# Calculated maximum atomic spin moment and maximum gap near the Fermi level: point defects in crystals that contain silver

Here 8 point defects in crystals that contain silver are listed with maximum atomic spin moment and maximum gap near the Fermi level. These values were calculated in VASP 6.6.1 with PBEsol.

| crystal | crystal structure | defect | max. spin moment of an atom (μB) | max. gap near the Fermi level (eV) |
|---|---|---|---|---|
| CrAgSe2 | R3m | Cu-doped, cell of 28 atoms | 2.936 | 0.250 |
| CrAgS2 | R3m | S-on-Ag antisite, −2% biaxial strain in the (0001) plane, cell of 28 atoms | 2.737 | 0.443 |
| Cs2AgSbCl6 | Fm-3m | Cl vacancy, cell of 29 atoms | 0.280 | 0.669 |
| AgPS3 | C2/m | S-on-Ag antisite, cell of 30 atoms | 0.185 | 0.699 |
| K3Ag3As2 | R-3m | Ge-doped, cell of 32 atoms | 0.188 | 0.712 |
| Na3AgS2 | Ibam | S-on-Ag antisite, cell of 24 atoms | 0.252 | 1.554 |
| LiAgCl2 | R-3m | Cl vacancy, cell of 27 atoms | 0.108 | 2.041 |
| Cs2AlAgCl6 | Fm-3m | Cs vacancy, cell of 39 atoms | 0.108 | 2.096 |

- Split the table by whether the crystals contain chlorine. The 3 that do have a mean maximum atomic spin moment of 0.165 μB. The others have a mean of 1.260 μB.
- In most pairs of crystals, the one with the larger maximum atomic spin moment has the smaller maximum gap near the Fermi level.
- One exception is the S-on-Ag antisite in Na3AgS2. Its maximum atomic spin moment of 0.252 μB exceeds the 0.185 μB of the S-on-Ag antisite in AgPS3. Its maximum gap near the Fermi level, 1.554 eV, is nevertheless larger than the 0.699 eV of the S-on-Ag antisite in AgPS3.